The table below lists the density, volume per atom and formation energy of 10 crystals that contain silicon, all calculated with vdW-DF-C09 in SIESTA 5.4.2.

| crystal | density (g/cm³) | volume per atom (Å³) | formation energy (eV/atom) |
|---|---|---|---|
| Fe5Si3 (P6_3/mcm) | 6.8 | 11.11 | -0.4121 |
| MoSi2 (I4/mmm) | 6.2 | 13.50 | -0.5393 |
| CoPtIr2Si4 (Pm) | 11.2 | 13.88 | -0.6441 |
| Si2Ge2SnC (P3m1) | 5.0 | 18.34 | 0.2812 |
| Zr5Si3 (P6_3/mcm) | 5.9 | 19.00 | -0.8794 |
| SiGe2Sn (Cm) | 4.7 | 25.56 | 0.0596 |
| Si3Ge4Sn3 (R3m) | 4.7 | 25.88 | 0.1040 |
| Si4Ge4SnPb3 (P1) | 5.9 | 26.87 | 0.2164 |
| Si3Sn4Pb (Cm) | 5.3 | 30.17 | 0.2115 |
| Ba3Al2Si2 (Immm) | 4.1 | 30.43 | -0.5061 |

Density and volume per atom broadly run against each other here: a higher density usually comes with a smaller volume per atom. Si4Ge4SnPb3 goes against this: its density is higher than that of Si2Ge2SnC (5.9 g/cm³ against 5.0 g/cm³), yet its volume per atom is larger (26.87 Å³ against 18.34 Å³). Si4Ge4SnPb3 is denser than Si2Ge2SnC despite its larger volume per atom, because its atoms are heavier on average (95 u against 55 u). Averaged over the 5 crystals that contain tin, the density is 5.1 g/cm³. For the remainder the average is 6.8 g/cm³. The density is highest for CoPtIr2Si4 (11.2 g/cm³) and lowest for Ba3Al2Si2 (4.1 g/cm³).